The table lists band gap and effective electron mass for 10 crystals that contain sulfur, calculated with PBE+rVV10L in VASP 6.6.1. All crystals were first relaxed with PBE+D3(BJ), and the calculations were then performed on the relaxed structures. The mean atomic mass is not a result of the calculations, but follows directly from the chemical formula.

| crystal | band gap (eV) | electron mass (mₑ) | mean atomic mass (u) |
|---|---|---|---|
| AlPSe2S2 (P-4) | 1.61 | 0.75 | 47 |
| AlGa3In4Se4S4 (Pm) | 0.74 | 0.13 | 71 |
| Sn3Se5S (R3) | 0.44 | 0.27 | 87 |
| HfPtS4 (P2/m) | 0.66 | 0.46 | 84 |
| Se5S (C2) | 0.66 | 0.14 | 71 |
| WSeS (R3m) | 0.82 | 0.51 | 98 |
| GaInS2 (P-6m2) | 1.00 | 0.16 | 62 |
| As2S3 (C2/m) | 0.83 | 0.32 | 49 |
| Al2AsPSe4S4 (P-4) | 1.27 | 1.03 | 50 |
| GaTlS2 (P-6m2) | 0.31 | 0.08 | 85 |

The largest effective electron mass in the table belongs to Al2AsPSe4S4 (1.03 mₑ), the smallest to GaTlS2 (0.08 mₑ). There is a general tendency for a larger effective electron mass to go with a larger band gap. A departure from this pattern is seen for Sn3Se5S and AlGa3In4Se4S4. Their effective electron masses are 0.27 mₑ and 0.13 mₑ, so Sn3Se5S has the larger effective electron mass, but the band gaps are 0.44 eV and 0.74 eV, so the band gap of Sn3Se5S is smaller. The comparison of HfPtS4 with GaInS2 also runs against the tendency. The effective electron mass of HfPtS4 is larger (0.46 mₑ versus 0.16 mₑ), but its band gap is smaller (0.66 eV versus 1.00 eV). Separating the table into crystals that contain gallium and those that do not gives mean effective electron masses of 0.12 mₑ for the 3 in the first group and 0.50 mₑ for the rest.